### Calculated ionisation energy and band gap for films that contain lead

This page collects the ionisation energy and band gap of 10 films that contain lead, as calculated with LDA in PySCF. The geometries used here come from an earlier relaxation with PBEsol.

<table>
<tr><th>crystal</th><th>crystal structure</th><th>film</th><th>ionisation energy (eV)</th><th>band gap (eV)</th></tr>
<tr><td>Sn2PbS3(11-20)</td><td>P-3m1</td><td>8.2 Å</td><td>4.67</td><td>0.79</td></tr>
<tr><td>PbSe(001)</td><td>rock salt</td><td>12.2 Å</td><td>4.71</td><td>0.82</td></tr>
<tr><td>SnPbSeS(11-20)</td><td>R3m</td><td>8.4 Å</td><td>4.74</td><td>0.85</td></tr>
<tr><td>PbTe(100)</td><td>NiAs type</td><td>8.9 Å</td><td>4.75</td><td>0.51</td></tr>
<tr><td>Pb2SeS(100)</td><td>Pmn2_1</td><td>8.6 Å</td><td>4.76</td><td>0.91</td></tr>
<tr><td>Ge2SnPb(100)</td><td>Pmn2_1</td><td>4.4 Å</td><td>4.87</td><td>0.34</td></tr>
<tr><td>SnPb4Te4Se(11-20)</td><td>R3m</td><td>9.1 Å</td><td>4.91</td><td>0.70</td></tr>
<tr><td>Hg2Pb3Te5(11-20)</td><td>–</td><td>11 Å, Hg at the surface</td><td>5.04</td><td>0.17</td></tr>
<tr><td>GePbSeS(100)</td><td>Pmn2_1</td><td>4.1 Å</td><td>5.09</td><td>1.04</td></tr>
<tr><td>Cd2SnPb2S5(11-20)</td><td>R3m</td><td>4.0 Å</td><td>5.29</td><td>1.81</td></tr>
</table>

Of all the entries, Cd2SnPb2S5(11-20) comes out with the largest band gap (1.81 eV) and Hg2Pb3Te5(11-20) with the smallest band gap (0.17 eV). The table shows no clear relationship between the ionisation energy and the band gap. Taking only the 5 crystals that contain sulfur, the mean band gap is 1.08 eV. For the others it is 0.51 eV.